We consider 8 crystals of space group P3m1 that contain silver. Their Fermi velocity and Drude plasma energy were computed in the unnamed plane-wave code at the r2SCAN level and are listed below. The mean atomic mass in the table was not computed. It is fixed by the chemical formula.

```
crystal	mean Fermi velocity (×10⁵ m/s)	Drude plasma energy (eV)	mean atomic mass (u)
CuAgRhIr	4.021	5.9	117
Ti2AlAg	2.867	2.7	58
Ti2CuAg	1.977	2.0	67
InAgAuPd	9.153	6.2	132
AgIrRuMo	4.979	6.2	124
InAg2Au	11.530	6.9	132
TiAl2Ag	2.422	3.7	52
AlCuAgIr	7.075	6.4	98
```

The Drude plasma energy and the Fermi velocity tend to rise together. Where the Drude plasma energy is higher, the Fermi velocity is mostly higher too. TiAl2Ag is an exception. Its Drude plasma energy is higher than that of Ti2AlAg (3.7 eV against 2.7 eV). Yet its Fermi velocity, 2.422 ×10⁵ m/s, is lower than that of Ti2AlAg, 2.867 ×10⁵ m/s. Consider the 3 crystals that contain titanium. Their mean Drude plasma energy is 2.8 eV. The remaining crystals average 6.3 eV.